Table of density, maximum zone-centre phonon frequency without LO shift, band gap and minimum optical phonon frequency for crystals that contain sulfur

The following table contains calculated density, maximum zone-centre phonon frequency without LO shift, band gap and minimum optical phonon frequency for 8 crystals that contain sulfur. The calculations were done with HSE06+D3 in VASP.

```
crystal	structure	density (g/cm³)	max. phonon at Γ, no LO shift (cm⁻¹)	band gap (eV)	min. optical phonon at Γ (cm⁻¹)
MoS2	P6_3/mmc	5.0	498.0	1.6	29.4
MoS2	R3m	5.0	495.0	1.6	301.2
ZrS3	P2_1/m	3.7	559.6	2.0	77.8
SnS2	P6_3mc	4.3	371.4	2.4	21.9
AlS	P6_3/mmc	2.2	509.9	2.5	17.9
GaS	P6_3/mmc	3.8	369.9	2.5	24.5
GaInS3	Cmc2_1	4.1	395.9	2.9	40.4
Au2C2SN2O	Pm	5.3	2327.2	3.0	40.5
```

I could not identify a clear trend linking the minimum optical phonon frequencies to the band gaps in this set.